This table gives calculated values of the elastic constant C11, elastic constant C44 and elastic constant C33 for 18 crystals that contain oxygen. The calculations used MACE-MPA-0 and were carried out in MACE.

```
crystal     structure  C11 (GPa)  C44 (GPa)  C33 (GPa)
MgZn2O3        P6_3mc     192.75      38.78     184.25
Li2NiAuO4       I-4m2     214.51      69.01     140.33
La2AlNiO6      P4/mmm     309.95     117.05     270.35
Mg2Zn5O7          R3m     203.25      37.61     214.51
Sr2HgB2O6        R-3m     168.28       8.01     119.03
ScFeO3            R32     285.11      66.63     238.74
EuTi2PbO6      P4/mmm     305.87      97.21     307.25
La3TiAl2O9     P4/mmm     337.92     117.14     306.24
Ga3InCd2O8       R-3m     213.29      41.87     262.27
LiAlO2       P4_12_12     138.22      62.56     168.84
Ba2GaSbO6      P4/mmm     244.21      86.54     147.04
Al3InO6            R3     382.67      98.89     338.68
TiSiO4          P-3m1     141.17      18.06     218.86
In2Cd2O5     P6_3/mmc     157.49      23.18     180.06
Na2NbOsO6         R-3     224.92      45.22     189.39
LaScAl2O6      P4/mmm     325.34      97.93     352.02
Nb2CO            R-3m     261.89      27.72     311.01
Sr2TiZnO6      P4/mmm     182.44      51.76     237.59
```

The elastic constant C11 ranges from 138.22 GPa for LiAlO2 to 382.67 GPa for Al3InO6. Crystals with a higher elastic constant C44 generally have a higher elastic constant C11 as well, although the relation is not strict. LiAlO2 and Nb2CO do not follow the tendency. The elastic constant C44 is 62.56 GPa for LiAlO2 and 27.72 GPa for Nb2CO, so higher for LiAlO2, while the elastic constant C11 of LiAlO2 (138.22 GPa) is lower than that of Nb2CO (261.89 GPa).